Each row of the table is one of 8 point defects in crystals that contain titanium. The distance to the site's neighbours and density of states near the Fermi level are given for each. The calculations used PBE and were run in the unnamed plane-wave code.

| crystal | crystal structure | defect | mean distance to neighbours (Å) | DOS within 0.4 eV of the Fermi level (states/eV per atom) |
|---|---|---|---|---|
| Ti3VSi2Ge2 | Pmmm | 25% Al, −1.6% biaxial strain in the (001) plane | 2.79 | 0.707 |
| TiSi | Cmmm | Zr-doped, cell of 32 atoms | 2.84 | 0.628 |
| Ti3TaSi4 | Pmmm | Nb-doped, cell of 32 atoms | 2.80 | 0.611 |
| ZrTiPt2Si4 | Pm | 25% Au | 2.73 | 0.419 |
| HfTi2WO8 | Cmm2 | Mo-doped, cell of 24 atoms | 2.08 | 0.372 |
| TiAl3 | I4/mmm | Na-doped, cell of 32 atoms | 2.89 | 0.362 |
| TiCoNiSi6 | P3m1 | Ge-doped, cell of 36 atoms | 2.62 | 0.302 |
| TiNbAl6 | Cmmm | 4.17% Sn | 2.90 | 0.302 |

Now group the crystals. Take the 5 that contain silicon. Their density of states near the Fermi level averages 0.533 states/eV per atom. For the rest, the average is 0.345 states/eV per atom. Now compare distance to the site's neighbours and density of states near the Fermi level. In this table there is no clear relation between them.